### Crystals of space group Cm: effective hole mass, band gap and effective electron mass

Below are the effective hole mass, band gap and effective electron mass of 12 crystals of space group Cm, as calculated using LDA in SIESTA.

| crystal | hole mass (mₑ) | band gap (eV) | electron mass (mₑ) |
|---|---|---|---|
| Ta2PdBr3N3 | 0.6 | 0.450 | 2.02 |
| Y3Sc2Al3N8 | 0.7 | 1.174 | 0.67 |
| B4P3N | 0.4 | 0.403 | 0.58 |
| NaSiGeN3 | 1.6 | 3.246 | 0.42 |
| Y3Sc2In3N8 | 0.5 | 1.046 | 0.36 |
| Mg3CdO4 | 2.2 | 1.381 | 0.29 |
| Si10GeSn | 0.2 | 0.367 | 0.25 |
| YGaN2 | 0.7 | 1.449 | 0.25 |
| Mg2ZnCdS4 | 0.5 | 2.222 | 0.19 |
| Mg2ZnCd3Te2Se4 | 0.3 | 0.920 | 0.11 |
| Zn3Cd3Te5S | 0.2 | 0.669 | 0.08 |
| ZnCd3Te4 | 0.2 | 0.773 | 0.06 |

Of the crystals listed, NaSiGeN3 has the largest band gap (3.246 eV) and Si10GeSn the smallest (0.367 eV). The data suggest that the band gap is generally larger for crystals with a larger effective hole mass. Compare Ta2PdBr3N3 with Mg2ZnCd3Te2Se4: effective hole mass 0.6 mₑ against 0.3 mₑ, band gap 0.450 eV against 0.920 eV. Here the larger effective hole mass comes with a smaller band gap, contrary to the tendency.